The following table contains calculated values: the mean nearest-neighbour distance and density of 9 crystals that contain iridium, obtained with BEEF-vdW in VASP. The mean atomic mass is not a result of the calculations. It follows directly from the chemical formula.

```
crystal           mean nearest-neighbour distance (Å)  density (g/cm³)  mean atomic mass (u)
Al4CuIr (Pmmn)                                  2.532            5.980                  60.6
PtIrSi2 (Pmc2_1)                                2.424           12.285                 110.9
Ga4FeIr3 (Im-3m)                                2.623           13.618                 113.9
VIr (Cmmm)                                      2.519           14.541                 121.6
MnIr (P4/mmm)                                   2.642           15.261                 123.6
CeIr3 (R-3m)                                    2.774           16.256                 179.2
VIr2W (Imma)                                    2.591           17.470                 154.8
VIr4W3 (Imm2)                                   2.654           18.837                 171.4
IrW (Cmmm)                                      2.689           20.242                 188.0
```

A tendency can be seen in the table: a higher mean atomic mass mostly comes with a larger mean nearest-neighbour distance. Not every pair follows this pattern. For PtIrSi2 the mean atomic mass is 110.9 u and for Al4CuIr it is 60.6 u, so PtIrSi2 has the higher mean atomic mass, yet the mean nearest-neighbour distance of PtIrSi2, 2.424 Å, is smaller than the 2.532 Å of Al4CuIr. The largest mean nearest-neighbour distance is found for CeIr3 and the smallest for PtIrSi2.